This table gives calculated values, not measured ones: the mean nearest-neighbour distance and surface energy of 16 films that contain copper, obtained with SevenNet-0 in SevenNet.

```
crystal            crystal structure    film  mean nearest-neighbour distance (Å)  surface energy (J/m²)
CuS2(100)                       Pnnm   4.7 Å                               2.1109                   0.28
Zr2Cu(001)                    I4/mmm  16.6 Å                               2.8500                   1.79
Al3CuPt(11-20)                  P3m1   6.3 Å                               2.5049                   0.98
TiAlCoCu(110)                   P4mm   9.9 Å                               2.4752                   1.41
CoCuSi4(11-20)                  R-3m   5.8 Å                               2.2780                   0.99
ZnCuTe2(11-20)                  P3m1   8.3 Å                               2.5608                   0.22
Sr2ZnCu2S2O2(100)             I4/mmm   4.0 Å                               2.2300                   0.61
GaCuO2(10-10)                   R-3m   6.9 Å                               1.8662                   1.42
Al3Cu(110)                    P4/mmm   5.9 Å                               2.6192                   0.77
Al2CuAg(11-20)                 P-6m2   8.5 Å                               2.5140                   0.79
Al4CuIr(100)                    I422   6.1 Å                               2.4999                   1.29
Al5Cu4Ag(010)                     Cm   6.1 Å                               2.5006                   0.96
Al4CuRu(101)                  P4/mmm  13.4 Å                               2.4973                   1.08
YCuO2(11-20)                    R-3m   3.5 Å                               1.8762                   0.75
CaCu2O3(100)                    Pmmn   4.1 Å                               1.9170                   0.65
CuBiSeO(100)                  P4/nmm   3.9 Å                               2.2639                   0.31
```

Zr2Cu(001) has the highest surface energy in the table, at 1.79 J/m², and ZnCuTe2(11-20) the lowest, at 0.22 J/m². Sorting by mean nearest-neighbour distance leaves the surface energy without a recognizable pattern.